The table lists the band gaps of 10 crystals that contain oxygen, calculated with BLYP in VASP 6.6.1. Atomic positions and cell parameters were taken from earlier relaxations with r2SCAN. Values of the mean atomic mass were obtained from the formula, not from the calculations.

| crystal | band gap (eV) | mean atomic mass (u) |
|---|---|---|
| Ir3WO8 (Immm) | 0.000 | 74.04 |
| TaCrO4 (I4_1md) | 1.109 | 49.49 |
| NaSbO3 (Pnma) | 1.639 | 38.55 |
| AgReO4 (I4_1/a) | 2.000 | 59.68 |
| LaAl2BiO6 (R32) | 2.837 | 49.78 |
| LaScAl2O6 (I-42m) | 3.083 | 33.38 |
| LaYAl2O6 (I-42m) | 3.813 | 37.78 |
| Sc2HfGeO7 (Cm) | 4.418 | 41.18 |
| SiGeO4 (P2) | 4.490 | 27.45 |
| ZrSiO4 (P2) | 4.777 | 30.55 |

The mean atomic mass tends to decrease as the band gap increases: crystals whose band gap is larger mostly have a lower mean atomic mass. One deviation concerns AgReO4 and TaCrO4: with 2.000 eV against 1.109 eV, AgReO4 has the larger band gap, yet its mean atomic mass, 59.68 u, is higher than the 49.49 u of TaCrO4.

The calculations give no information on the synthesizability of all of these crystals. Several exist only as computed structures.